The table lists the formation energy, density and volume per atom of 17 crystals that contain indium, calculated with PBEsol in CP2K 2026.2. Unlike the other columns, the mean atomic mass is taken from the formula, not from the calculations.

| crystal | mean atomic mass (u) | formation energy (eV/atom) | density (g/cm³) | volume per atom (Å³) |
|---|---|---|---|---|
| InB3O6 (C2) | 24.3 | -2.1760 | 3.3 | 12.28 |
| ScInGeO (R-3m) | 62.1 | -1.0680 | 5.5 | 18.59 |
| AlGaIn2S5O (Cm) | 50.3 | -0.8828 | 4.4 | 19.15 |
| La2In8Ir (P4/mmm) | 126.2 | -0.4587 | 8.5 | 24.74 |
| La2In8Co (P4/mmm) | 114.1 | -0.3890 | 7.8 | 24.16 |
| AlInAs2 (Pmn2_1) | 72.9 | -0.2952 | 4.7 | 26.01 |
| AlIn3As4 (P-43m) | 83.9 | -0.2368 | 5.1 | 27.42 |
| In5As4P (Imm2) | 90.5 | -0.1933 | 5.3 | 28.20 |
| AlInTe3 (P6_3/mmc) | 104.9 | -0.1567 | 5.5 | 31.76 |
| In2Ni6C (Fm-3m) | 66.0 | -0.1494 | 9.3 | 11.80 |
| In5SbAs4 (R3m) | 99.6 | -0.1455 | 5.5 | 30.21 |
| InCoTeSe (P3m1) | 95.1 | -0.1449 | 7.1 | 22.20 |
| LiInSn (half-Heusler) | 80.2 | -0.1415 | 5.8 | 22.98 |
| GaInSbAs (Pmm2) | 95.3 | -0.1283 | 5.4 | 29.06 |
| GaIn2SbAs2 (I-4m2) | 95.2 | -0.1231 | 5.5 | 28.94 |
| Al2In4B2Sb3As5 (P1) | 79.7 | 0.0705 | 5.2 | 25.45 |
| TaInB4 (Pmmm) | 56.5 | 0.1245 | 9.3 | 10.09 |

In most cases, where the volume per atom is larger, the mean atomic mass is higher too. Compare AlInAs2 and InCoTeSe: the first has the larger volume per atom, 26.01 Å³ against 22.20 Å³, but its mean atomic mass is lower, 72.9 u against 95.1 u. The tendency also fails for In5As4P and La2In8Co. Of the two, In5As4P has the larger volume per atom, at 28.20 Å³ against 24.16 Å³, while its mean atomic mass (90.5 u) is lower than that of La2In8Co (114.1 u).